Entries: 10 crystals that contain aluminium. Columns: mean nearest-neighbour distance, net spin moment per atom and formation energy, as calculated with PBE in the unnamed plane-wave code.

| crystal | structure | mean nearest-neighbour distance (Å) | net moment per atom (μB) | formation energy (eV/atom) |
|---|---|---|---|---|
| Mn2AlSb | P2_1 | 2.535 | 1.05 | -0.007 |
| GdAl7Au3 | R-3c | 2.658 | 0.64 | -0.533 |
| MnAl2Co | P4/mmm | 2.497 | 0.55 | -0.434 |
| AlCo8W3 | R3m | 2.454 | 0.41 | -0.020 |
| Ca4Mn2Al2O11 | P4/mmm | 1.988 | 0.32 | -2.536 |
| TiAl2GaSb4 | P-4m2 | 2.702 | 0.12 | -0.038 |
| Al2CoIr | P2_1 | 2.440 | 0.12 | -0.617 |
| Al4Co3Ni | Im-3m | 2.481 | 0.12 | -0.598 |
| Ce2AlRuO6 | I4/m | 2.008 | 0.10 | -2.608 |
| Al3CoNiPt | C2/m | 2.504 | 0.09 | -0.702 |

Of all entries, Mn2AlSb has the largest net spin moment per atom at 1.05 μB, while Al3CoNiPt has the smallest at 0.09 μB. As a rule, though not without exceptions, a crystal with a higher formation energy also has a larger net spin moment per atom.

AlCo8W3 and GdAl7Au3 run against this: AlCo8W3 has the higher formation energy (-0.020 eV/atom against -0.533 eV/atom), yet its net spin moment per atom is smaller, 0.41 μB against 0.64 μB. Of the entries, 3 contain manganese. Their net spin moment per atom averages 0.64 μB, that of the others 0.23 μB.